For 11 crystals of two elements, the table gives the effective electron mass, band gap and effective hole mass. These are calculated values, obtained with GLLB-SC in GPAW 26.7.0. Before these calculations, the structures were relaxed with a different method, PBEsol. Unlike the other columns, the mean atomic mass needs no calculation of this kind, since the formula alone fixes it.

```
crystal          electron mass (mₑ)  band gap (eV)  mean atomic mass (u)  hole mass (mₑ)
GeC (R-3m)                     0.31          0.845                  42.3             0.3
BP (wurtzite)                  0.35          1.548                  20.9             0.4
SiTe2 (I-42d)                  0.39          1.561                  94.4             0.4
InP (wurtzite)                 0.09          1.571                  72.9             0.2
MgTe (wurtzite)                0.21          4.571                  76.0             0.6
Ga2O3 (Ia-3)                   0.29          4.619                  37.5             2.1
SrS (rock salt)                0.44          4.865                  59.8             0.6
MgS (rock salt)                0.39          5.395                  28.2             0.6
Al2O3 (C2/m)                   0.43          8.030                  20.4             5.1
MgO (rock salt)                0.41          8.275                  20.2             1.1
MgF2 (rutile)                  0.60         12.684                  20.8             2.5
```

As a rule of thumb, a larger band gap goes with a larger effective hole mass in this table, with some exceptions. InP and BP go against the tendency. Although the band gap of InP is larger (1.571 eV versus 1.548 eV), its effective hole mass is smaller than that of BP (0.2 mₑ versus 0.4 mₑ). The 3 crystals that contain oxygen have a mean effective hole mass of 2.8 mₑ, the others one of 0.7 mₑ.